# Crystals that contain strontium: calculated maximum atomic spin moments

For 10 crystals that contain strontium, the maximum atomic spin moments were calculated with r2SCAN, using VASP 6.6.1, and are summarised in the table. The geometries were taken from an earlier relaxation with PBE+U. Unlike the other values, the mean atomic mass was not calculated but taken from the formula.

| crystal | structure | max. spin moment of an atom (μB) | mean atomic mass (u) |
|---|---|---|---|
| Ba3SrCrO6 | C2/c | 2.0 | 59 |
| Sr2Lu2Mn4O11 | Cmmm | 3.7 | 48 |
| SrV2Sb2O7 | R32 | 1.7 | 45 |
| Sr2ZrMnO6 | Fm-3m | 2.8 | 42 |
| SrMnO3 | C222_1 | 2.8 | 38 |
| Sr2MnGaF9 | P2_1 | 4.6 | 36 |
| Sr4VCr6O16 | Imm2 | 2.8 | 36 |
| SrVGe3O9 | P-6c2 | 1.0 | 36 |
| Sr2FeCoF9 | P2_1 | 4.3 | 35 |
| SrV2CrO7 | Pmmn | 2.1 | 32 |

The largest maximum atomic spin moment in the table is found for Sr2MnGaF9 (4.6 μB), the smallest for SrVGe3O9 (1.0 μB). A clear connection between the mean atomic mass and the maximum atomic spin moment is not apparent in these data. Averaged over the 4 crystals that contain vanadium, the maximum atomic spin moment is 1.9 μB. For the remaining crystals the average is 3.4 μB.